**Density of states near the Fermi level and density of crystals of space group R-3m**

Calculations with PBEsol, carried out in Quantum ESPRESSO, yielded the density of states near the Fermi level and density of the 8 crystals of space group R-3m shown in the table.

```
crystal     DOS within 0.2 eV of the Fermi level (states/eV per atom)  density (g/cm³)
Pd                                                              2.305           12.058
IrRuSi4                                                         0.404            7.521
Hf5CO4                                                          0.367           13.806
ZnCu                                                            0.274            8.723
CoPdO2                                                          0.170            8.101
HgZnTe2                                                         0.570            8.719
MgMn2Ni4Si                                                      0.639            7.022
Cd                                                              0.334            8.817
```

The density of states near the Fermi level shows no clear dependence on the density among these crystals. Values of density extend from 7.022 g/cm³, calculated for MgMn2Ni4Si, up to 13.806 g/cm³, calculated for Hf5CO4.